For 7 crystals of three elements, the elastic constant C44, elastic constant C12 and Young's modulus were calculated with PBE in VASP 6.6.1, and the results are collected in the following table.

```
crystal           C44 (GPa)  C12 (GPa)  Young's modulus (GPa)
Rb2SnBr6 (Fm-3m)       6.01       7.23                   12.0
CdHg2Te3 (P3m1)       11.15      26.13                   34.3
CaLiMg2 (P4/mmm)      23.59      14.05                   41.7
MgCdS2 (R3m)          15.96      42.33                   49.6
Al2InP3 (P3m1)        35.74      46.60                  103.1
Al2CoNi (I4/mmm)     126.62      43.12                  184.1
ZrSi5N8 (R-3m)       167.66     132.42                  422.2
```

The Young's modulus ranges from 12.0 GPa for Rb2SnBr6 to 422.2 GPa for ZrSi5N8. The Young's modulus tends to be higher where the elastic constant C44 is higher. Comparison of CaLiMg2 with MgCdS2 shows a departure from this pattern. The elastic constant C44 of CaLiMg2 is higher (23.59 GPa compared with 15.96 GPa), whereas its Young's modulus is lower (41.7 GPa compared with 49.6 GPa).